Worked example: transverse speed of sound, band gap and maximum zone-centre phonon frequency without LO shift for crystals that contain antimony

This exercise uses calculated data for 20 crystals that contain antimony. The table gives transverse speed of sound, band gap and maximum zone-centre phonon frequency without LO shift, obtained with r2SCAN in VASP. One column is not a calculated result. The mean atomic mass follows from the formula of each crystal.

```json
[
  {"crystal": "In2SbAs (R3m)", "transverse speed of sound (km/s)": 2.104, "band gap (eV)": 0.0, "mean atomic mass (u)": 106.6, "max. phonon at Γ, no LO shift (cm⁻¹)": 204.21},
  {"crystal": "InAlSb2 (P-4m2)", "transverse speed of sound (km/s)": 2.336, "band gap (eV)": 0.9, "mean atomic mass (u)": 96.3, "max. phonon at Γ, no LO shift (cm⁻¹)": 312.24},
  {"crystal": "Al2GaSb3 (I-4m2)", "transverse speed of sound (km/s)": 2.682, "band gap (eV)": 1.0, "mean atomic mass (u)": 81.5, "max. phonon at Γ, no LO shift (cm⁻¹)": 340.33},
  {"crystal": "AlIn3SbP3 (Amm2)", "transverse speed of sound (km/s)": 2.710, "band gap (eV)": 0.7, "mean atomic mass (u)": 73.3, "max. phonon at Γ, no LO shift (cm⁻¹)": 409.85},
  {"crystal": "IrSbSe (P2_13)", "transverse speed of sound (km/s)": 2.894, "band gap (eV)": 1.5, "mean atomic mass (u)": 131.0, "max. phonon at Γ, no LO shift (cm⁻¹)": 238.90},
  {"crystal": "Sr3SbN (Pm-3m)", "transverse speed of sound (km/s)": 2.965, "band gap (eV)": 0.5, "mean atomic mass (u)": 79.7, "max. phonon at Γ, no LO shift (cm⁻¹)": 249.67},
  {"crystal": "AlIn2Sb3 (P3m1)", "transverse speed of sound (km/s)": 2.214, "band gap (eV)": 0.5, "mean atomic mass (u)": 103.7, "max. phonon at Γ, no LO shift (cm⁻¹)": 313.84},
  {"crystal": "Ga2InSbP2 (P3m1)", "transverse speed of sound (km/s)": 2.795, "band gap (eV)": 0.0, "mean atomic mass (u)": 73.0, "max. phonon at Γ, no LO shift (cm⁻¹)": 360.33},
  {"crystal": "CuPtSb (half-Heusler)", "transverse speed of sound (km/s)": 0.880, "band gap (eV)": 0.0, "mean atomic mass (u)": 126.8, "max. phonon at Γ, no LO shift (cm⁻¹)": 174.75},
  {"crystal": "ScNiSb (half-Heusler)", "transverse speed of sound (km/s)": 3.320, "band gap (eV)": 0.3, "mean atomic mass (u)": 75.1, "max. phonon at Γ, no LO shift (cm⁻¹)": 243.66},
  {"crystal": "MnPtSb (half-Heusler)", "transverse speed of sound (km/s)": 1.879, "band gap (eV)": 0.0, "mean atomic mass (u)": 123.9, "max. phonon at Γ, no LO shift (cm⁻¹)": 183.29},
  {"crystal": "ScPtSb (half-Heusler)", "transverse speed of sound (km/s)": 2.542, "band gap (eV)": 0.8, "mean atomic mass (u)": 120.6, "max. phonon at Γ, no LO shift (cm⁻¹)": 229.86},
  {"crystal": "Al4Bi2SbP (P3m1)", "transverse speed of sound (km/s)": 2.448, "band gap (eV)": 0.0, "mean atomic mass (u)": 84.8, "max. phonon at Γ, no LO shift (cm⁻¹)": 411.17},
  {"crystal": "RuSbAs (Pmn2_1)", "transverse speed of sound (km/s)": 3.409, "band gap (eV)": 0.2, "mean atomic mass (u)": 99.3, "max. phonon at Γ, no LO shift (cm⁻¹)": 280.36},
  {"crystal": "KSnSb (P6_3mc)", "transverse speed of sound (km/s)": 1.881, "band gap (eV)": 0.5, "mean atomic mass (u)": 93.2, "max. phonon at Γ, no LO shift (cm⁻¹)": 178.36},
  {"crystal": "InBSbN (P3m1)", "transverse speed of sound (km/s)": 2.825, "band gap (eV)": 0.0, "mean atomic mass (u)": 65.3, "max. phonon at Γ, no LO shift (cm⁻¹)": 842.09},
  {"crystal": "NbFeSb (half-Heusler)", "transverse speed of sound (km/s)": 3.205, "band gap (eV)": 0.8, "mean atomic mass (u)": 90.2, "max. phonon at Γ, no LO shift (cm⁻¹)": 266.14},
  {"crystal": "Al2GaSbP2 (P3m1)", "transverse speed of sound (km/s)": 3.473, "band gap (eV)": 0.3, "mean atomic mass (u)": 51.2, "max. phonon at Γ, no LO shift (cm⁻¹)": 444.01},
  {"crystal": "GaInSb2 (P3m1)", "transverse speed of sound (km/s)": 2.168, "band gap (eV)": 0.0, "mean atomic mass (u)": 107.0, "max. phonon at Γ, no LO shift (cm⁻¹)": 205.83},
  {"crystal": "PtSb (NiAs type)", "transverse speed of sound (km/s)": 1.640, "band gap (eV)": 0.0, "mean atomic mass (u)": 158.4, "max. phonon at Γ, no LO shift (cm⁻¹)": 178.56}
]
```

The highest maximum zone-centre phonon frequency without LO shift in the table belongs to InBSbN, at 842.09 cm⁻¹. The lowest belongs to CuPtSb, at 174.75 cm⁻¹. There is a general trend between the maximum zone-centre phonon frequency without LO shift and the mean atomic mass. It is not strict, but a higher maximum zone-centre phonon frequency without LO shift mostly means a lower mean atomic mass. An example against the trend is IrSbSe compared with KSnSb. With 238.90 cm⁻¹ against 178.36 cm⁻¹, IrSbSe has the higher maximum zone-centre phonon frequency without LO shift. Its mean atomic mass, however, is higher: 131.0 u against 93.2 u.